## Distance to the site's neighbours, substitution energy and change in volume per atom in a set of point defects in crystals that contain cadmium

Listed here are 13 point defects in crystals that contain cadmium together with their distance to the site's neighbours, substitution energy and change in volume per atom, each value having been calculated at the MACE-MPA-0 level in MACE.

```json
[
  {"crystal": "Zn2CdO3", "crystal structure": "P3m1", "defect": "Al-doped, cell of 24 atoms", "mean distance to neighbours (Å)": 1.7982, "substitution energy (eV)": -4.60, "change in volume (%)": -3.71},
  {"crystal": "MgZn3Cd2O6", "crystal structure": "P3m1", "defect": "Al-doped, cell of 36 atoms", "mean distance to neighbours (Å)": 1.8247, "substitution energy (eV)": -3.58, "change in volume (%)": -0.88},
  {"crystal": "CdSnO3", "crystal structure": "R32", "defect": "Al-doped, cell of 30 atoms", "mean distance to neighbours (Å)": 2.0328, "substitution energy (eV)": -3.36, "change in volume (%)": -3.16},
  {"crystal": "In2CdO4", "crystal structure": "spinel", "defect": "Sb-doped, cell of 28 atoms", "mean distance to neighbours (Å)": 2.2142, "substitution energy (eV)": 1.11, "change in volume (%)": 1.35},
  {"crystal": "MgZnCd2S4", "crystal structure": "P3m1", "defect": "Ga-doped, cell of 32 atoms", "mean distance to neighbours (Å)": 2.3930, "substitution energy (eV)": 0.63, "change in volume (%)": 0.32},
  {"crystal": "Cd3HgSeS3", "crystal structure": "R3m", "defect": "Ga-doped, cell of 32 atoms", "mean distance to neighbours (Å)": 2.4085, "substitution energy (eV)": -0.76, "change in volume (%)": -1.30},
  {"crystal": "CdGeAs2", "crystal structure": "I-42d", "defect": "Zn-doped, cell of 40 atoms", "mean distance to neighbours (Å)": 2.5218, "substitution energy (eV)": -0.17, "change in volume (%)": -1.05},
  {"crystal": "ZnCdTeSe", "crystal structure": "R3m", "defect": "As-doped, cell of 28 atoms", "mean distance to neighbours (Å)": 2.5626, "substitution energy (eV)": 1.28, "change in volume (%)": 0.40},
  {"crystal": "Mg2Cd4SeS5", "crystal structure": "P3m1", "defect": "In-doped, cell of 36 atoms", "mean distance to neighbours (Å)": 2.6112, "substitution energy (eV)": 1.81, "change in volume (%)": 0.65},
  {"crystal": "Cd3Se2S", "crystal structure": "R3", "defect": "As-doped, cell of 24 atoms", "mean distance to neighbours (Å)": 2.6182, "substitution energy (eV)": 1.30, "change in volume (%)": 1.19},
  {"crystal": "Sc2CdS4", "crystal structure": "I-4", "defect": "Pb-doped, cell of 35 atoms", "mean distance to neighbours (Å)": 2.7602, "substitution energy (eV)": 3.74, "change in volume (%)": 2.41},
  {"crystal": "Cd2HgS3", "crystal structure": "Imm2", "defect": "Sb-doped, cell of 30 atoms", "mean distance to neighbours (Å)": 2.7734, "substitution energy (eV)": 1.41, "change in volume (%)": 2.02},
  {"crystal": "CaCdBiF", "crystal structure": "P4/nmm", "defect": "Se-doped, cell of 32 atoms", "mean distance to neighbours (Å)": 3.0344, "substitution energy (eV)": -1.57, "change in volume (%)": 0.35}
]
```

As a rule, those crystals whose substitution energy is higher also have a change in volume per atom that is larger. An exception is Ga-doped Cd3HgSeS3 compared with Al-doped MgZn3Cd2O6. Its substitution energy is higher: -0.76 eV versus -3.58 eV. Its change in volume per atom is smaller: -1.30 % versus -0.88 %.

The same irregularity appears in the comparison of Zn-doped CdGeAs2 with Se-doped CaCdBiF, where Zn-doped CdGeAs2 combines the higher substitution energy (-0.17 eV, against -1.57 eV) with a change in volume per atom that is smaller (-1.05 %, against 0.35 %). Averaged over the 4 crystals that contain oxygen, the substitution energy is -2.61 eV. For the remaining crystals the average is 0.85 eV. At the upper end of the range of substitution energies stands Pb-doped Sc2CdS4 with 3.74 eV, and at the lower end Al-doped Zn2CdO3 with -4.60 eV.

Defect energies are for neutral defects, with atoms exchanged with the pure elements.